This table holds calculated values, not measured ones: the mean nearest-neighbour distance and minimum direct gap of 20 crystals that contain barium, obtained with PBE+D3(BJ) in VASP 6.6.1. I did not calculate the mean atomic mass. It comes directly from the chemical formula.

| crystal | structure | mean atomic mass (u) | mean nearest-neighbour distance (Å) | minimum direct gap (eV) |
|---|---|---|---|---|
| BaBiS2F | P4/nmm | 86 | 2.6298 | 0.9 |
| BaS2 | Cmce | 67 | 2.4653 | 2.0 |
| BaCl2 | fluorite | 69 | 3.1727 | 5.6 |
| Ba2SnPbH8 | P4mm | 51 | 2.2597 | 0.2 |
| Ba2SnPbF8 | P4mm | 63 | 2.3731 | 3.4 |
| BaO | P4/nmm | 77 | 2.5736 | 3.6 |
| BaI2 | P-62m | 130 | 3.5288 | 3.0 |
| BaTe | rock salt | 132 | 3.4840 | 1.9 |
| BaSnF4 | P4/nmm | 55 | 2.3506 | 3.6 |
| BaI2 | CdI2 type | 130 | 3.4403 | 3.9 |
| BaAlGeH | P3m1 | 59 | 2.1470 | 1.2 |
| BaZnF4 | R-3m | 46 | 2.2481 | 4.2 |
| BaZrI2O2 | P4mm | 86 | 2.6293 | 1.8 |
| BaPbF4 | P4/nmm | 70 | 2.4011 | 4.1 |
| BaS2 | Cmmm | 67 | 2.4910 | 1.4 |
| BaCl2 | Pnma | 69 | 3.1207 | 5.0 |
| BaMg2Bi2 | P-3m1 | 121 | 3.0619 | 0.6 |
| BaS2 | I4/mmm | 67 | 2.4769 | 1.3 |
| BaI2 | Pnma | 130 | 3.4897 | 3.3 |
| BaCaH4 | P-6m2 | 30 | 2.4647 | 2.4 |

Knowing the minimum direct gap of a crystal in this table tells me little about its mean nearest-neighbour distance.